# A table of change in volume per atom and distance to the site's neighbours for point defects in crystals that contain hafnium

This table gives calculated change in volume per atom and distance to the site's neighbours for 8 point defects in crystals that contain hafnium. The calculations used PBE and were run in Quantum ESPRESSO 7.5.

```
crystal    crystal structure                      defect  change in volume (%)  mean distance to neighbours (Å)
HfNi5                  F-43m  Pt-doped, cell of 24 atoms                   2.3                           2.4568
Hf2Al3Pd                R-3m  Au-doped, cell of 24 atoms                   0.5                           2.6510
Hf2Al4C5                R-3m                      25% In                   5.8                           2.2816
HfIrRu2O8               P2/m                     12.5% N                   0.2                           1.9298
Hf6NbN7                 R-3m                     14.3% O                   0.4                           2.3383
Hf2SN2                 P-3m1                       25% C                   1.7                           2.1577
HfO2                  Pca2_1                    12.5% Zr                   0.2                           2.1763
ZrHf                    R-3m                    12.5% Sc                   0.1                           3.1958
```

By distance to the site's neighbours, ZrHf with 12.5% Sc comes out on top with 3.1958 Å and HfIrRu2O8 with 12.5% N at the bottom with 1.9298 Å. Sorting by change in volume per atom leaves the distance to the site's neighbours scattered without a visible pattern.